# Calculated lattice parameter a and Grüneisen parameter of crystals of space group Pm-3m that contain carbon

We computed the lattice parameter a and Grüneisen parameter of 10 crystals of space group Pm-3m that contain carbon at the PBEsol level in VASP 6.6.1, and the table gathers the values. We include the mean atomic mass for reference. It is obtained from the formula, not computed.

```
crystal  mean atomic mass (u)  a (Å)  Grüneisen parameter at 300 K
Ta3NbC4                  85.5  4.444                           1.9
Hf3NbC4                  84.6  4.562                           1.8
TiTa3C4                  79.8  4.412                           1.8
TaNb3C4                  63.5  4.447                           1.9
Zr3NbC4                  51.8  4.610                           1.8
TiNb3C4                  46.8  4.415                           1.8
HfTi3C4                  46.3  4.387                           1.6
MgNi3C                   42.5  3.774                           1.5
Ti3AlC                   36.5  4.141                           1.2
Ti3NbC4                  35.6  4.339                           1.7
```

As a rule, though not a strict one, the Grüneisen parameter increases along with the mean atomic mass. One exception is given by Hf3NbC4 and TaNb3C4: the mean atomic mass is higher for Hf3NbC4 (84.6 u) than for TaNb3C4 (63.5 u), while the Grüneisen parameter is smaller for Hf3NbC4 (1.8) than for TaNb3C4 (1.9). The 6 crystals that contain niobium have a mean Grüneisen parameter of 1.8, compared with 1.5 for the rest.